The table below lists the minimum direct gaps of 9 crystals that contain selenium, calculated with LDA in VASP. The structures themselves were relaxed with PBEsol, not with the method used for the values. You can get the mean atomic mass from the formula alone, without any calculation of the crystal.

| crystal | structure | minimum direct gap (eV) | mean atomic mass (u) |
|---|---|---|---|
| LiInSe2 | I-42d | 1.51 | 69.93 |
| GeSe2 | I-42d | 1.49 | 76.86 |
| Zn2SeS | Cm | 1.47 | 60.45 |
| KInSe2 | I-42d | 1.21 | 77.97 |
| Pb2TeSe | R-3m | 0.37 | 155.24 |
| Ge3TeSeS | Cm | 0.27 | 76.09 |
| Sc2GeTe2Se2 | Imm2 | 0.19 | 82.24 |
| Pb6TeSe2S3 | C2/m | 0.18 | 135.41 |
| Cd4Te3Se | R3m | 0.18 | 113.93 |

A similar mean atomic mass does not mean a similar minimum direct gap. GeSe2 and Ge3TeSeS have a mean atomic mass of 76.86 u and 76.09 u, but a minimum direct gap of 1.49 eV and 0.27 eV. There is a clear tendency in the table. Crystals whose mean atomic mass is higher usually have a minimum direct gap that is smaller.

One pair that goes against it is KInSe2 (mean atomic mass 77.97 u, minimum direct gap 1.21 eV) and Ge3TeSeS (mean atomic mass 76.09 u, minimum direct gap 0.27 eV). KInSe2 has the higher mean atomic mass, yet its minimum direct gap is larger. Mean minimum direct gap: 0.24 eV for the 5 crystals that contain tellurium, 1.42 eV for all others.